The values in this table are band gaps for 14 crystals that contain fluorine, calculated in FLEUR MaX-R8.1 at the PW91 level. Before these calculations, the structures had been relaxed with a different method, PBE. The mean atomic mass column comes from the chemical formula alone, not from the calculations.

\begin{tabular}{lrrr}
\hline
crystal & structure & band gap (eV) & mean atomic mass (u) \\
\hline
CsHgF3 & cubic perovskite & 0.649 & 78.10 \\
Sr2NF & R-3m & 1.463 & 52.06 \\
CdF2 & fluorite & 2.908 & 50.14 \\
Na2BrF & Pmmn & 3.283 & 36.22 \\
RbKZn2F6 & Fm-3m & 3.725 & 36.93 \\
Cs2CdF4 & I4/mmm & 4.080 & 64.89 \\
PbF2 & fluorite & 4.439 & 81.73 \\
Tl2SiF6 & Fm-3m & 5.032 & 61.20 \\
Li2SnF6 & P-31m & 5.053 & 27.40 \\
CaClF & P4/nmm & 5.654 & 31.51 \\
ScF3 & ReO3 type & 6.104 & 25.49 \\
CaMgF4 & P4/mmm & 6.213 & 23.40 \\
MgZrF6 & Fm-3m & 6.798 & 28.69 \\
CaF2 & fluorite & 7.169 & 26.02 \\
\hline
\end{tabular}

The mean atomic mass and the band gap broadly run in opposite directions here. A higher mean atomic mass usually means a smaller band gap, though not in every case. PbF2 and Sr2NF are a case where the trend breaks. Although PbF2 has the higher mean atomic mass, at 81.73 u versus 52.06 u, its band gap is larger, at 4.439 eV versus 1.463 eV.

A similar case is Tl2SiF6 against Na2BrF. The mean atomic mass of Tl2SiF6 is higher (61.20 u versus 36.22 u), but its band gap of 5.032 eV is larger than the 3.283 eV of Na2BrF. The mean band gap is 6.345 eV for the 3 crystals that contain calcium and 3.958 eV for all the others.

Keep in mind that PW91 usually gives band gaps smaller than measured values.